**Values of maximum shift of a host atom and defect formation energy in point defects in crystals that contain aluminium**

For 13 point defects in crystals that contain aluminium I have put together the maximum shift of a host atom and defect formation energy below. None of these numbers are measured. They come from LDA calculations run in VASP.

| crystal | crystal structure | defect | max. shift of a host atom (Å) | defect formation energy (eV) |
|---|---|---|---|---|
| AlInO3 | R32 | Al-on-In antisite, cell of 40 atoms | 0.23 | −3.61 |
| Al6NiRu | P-6m2 | Ni-on-Al antisite (next to 7 Al, 1 Ni and 3 Ru), cell of 32 atoms | 0.29 | −1.04 |
| AlIr | R-3m | Al-on-Ir antisite, cell of 32 atoms | 0.07 | −0.42 |
| Al3Sb2As | Imm2 | Sb-on-As antisite, cell of 30 atoms | 0.16 | 0.64 |
| AlRu3 | Fm-3m | Ru vacancy (next to 8 Ru), cell of 31 atoms | 0.05 | 1.14 |
| AlInSbAs | P3m1 | Sb-on-Al antisite, cell of 36 atoms | 0.31 | 1.42 |
| Al4SbAs2P | R3m | As-on-Al antisite (next to 1 As and 3 Sb), cell of 32 atoms | 0.17 | 1.45 |
| BaAl4 | I4/mmm | Ba vacancy, +1.5% biaxial strain in the (001) plane, cell of 24 atoms | 0.04 | 2.09 |
| Al10WMo | P312 | Al vacancy (site 5 of 5), cell of 35 atoms | 0.14 | 2.11 |
| Al4GaAs5 | Imm2 | Ga interstitial, cell of 31 atoms | 0.18 | 2.75 |
| Ga3AlN4 | P3m1 | Ga vacancy (site 2 of 3), cell of 31 atoms | 0.17 | 7.97 |
| Al7GaN8 | Cm | Al vacancy (site 6 of 7), cell of 31 atoms | 0.23 | 9.94 |
| AlN | wurtzite | N-on-Al antisite, cell of 36 atoms | 0.21 | 13.02 |

Of the crystals in the table, the N-on-Al antisite in AlN has the highest defect formation energy (13.02 eV) and the Al-on-In antisite in AlInO3 the lowest defect formation energy (−3.61 eV). Knowing the defect formation energy of a crystal here tells you little about its maximum shift of a host atom. If you separate out the 3 crystals that contain nitrogen, their mean defect formation energy is 10.31 eV, compared with 0.65 eV for the rest.

Each defect is neutral, and its energy is counted relative to the pure elements for any atoms added or removed.